# Calculated effective electron mass and band gap of crystals that contain oxygen

Listed here are 8 crystals that contain oxygen with their effective electron mass and band gap. I obtained every value from r2SCAN calculations run in GPAW.

```
crystal,structure,electron mass (mₑ),band gap (eV)
Y12SiO20,I23,3.02,3.472
ZrHfAl4O10,Amm2,1.61,5.404
BaSrMn2O6,P-6m2,0.95,1.198
BaZr2PbO6,Pmm2,0.71,3.891
SrCaHf2O6,Imm2,0.68,4.707
HfGeO4,P321,0.62,4.566
HfPbO3,I4/m,0.41,2.793
ZrHfPb2O6,Imm2,0.35,3.092
```

Of all entries, Y12SiO20 shows the largest effective electron mass (3.02 mₑ) and ZrHfPb2O6 the smallest (0.35 mₑ). For these crystals, effective electron mass and band gap appear unrelated. Mean effective electron mass: 0.49 mₑ for the 3 crystals that contain lead, 1.38 mₑ for the rest.